# Table of Fermi velocity and volume per atom for crystals of space group Pmm2

Listed below are the Fermi velocity and volume per atom of 17 crystals of space group Pmm2. The numbers come from calculations with r2SCAN as the method and GPAW as the code.

| crystal | mean Fermi velocity (×10⁵ m/s) | volume per atom (Å³) |
|---|---|---|
| TiTaSi2 | 6.8 | 15.309 |
| PtRu3 | 4.0 | 13.996 |
| PtIrRuW | 3.5 | 14.630 |
| TaNbCN | 3.8 | 11.128 |
| TiWGe2 | 6.2 | 15.649 |
| Fe2NiPt | 4.0 | 12.885 |
| TaPtIrW | 4.3 | 15.580 |
| TiAl3 | 4.8 | 15.958 |
| CrWN2 | 3.3 | 9.174 |
| GeSnPbC | 6.9 | 23.292 |
| NbGeSnC | 4.3 | 19.581 |
| TiVSi2 | 4.9 | 13.919 |
| HfMoSi2 | 5.7 | 16.140 |
| HgSnTeSe | 7.2 | 28.988 |
| TaSiSnC | 3.8 | 16.892 |
| TaGeSnC | 4.8 | 19.483 |
| Ti2CN | 2.5 | 10.253 |

Of all crystals in the table, HgSnTeSe has the highest Fermi velocity, at 7.2 ×10⁵ m/s, and Ti2CN the lowest, at 2.5 ×10⁵ m/s. Crystals with a larger volume per atom tend to have a higher Fermi velocity as well. Compare TaSiSnC with TiVSi2: although TaSiSnC has the larger volume per atom, 16.892 Å³ as opposed to 13.919 Å³, its Fermi velocity (3.8 ×10⁵ m/s) is lower than that of TiVSi2 (4.9 ×10⁵ m/s). TiTaSi2 and TaPtIrW have nearly the same volume per atom, 15.309 Å³ and 15.580 Å³, but clearly different Fermi velocity: 6.8 ×10⁵ m/s against 4.3 ×10⁵ m/s.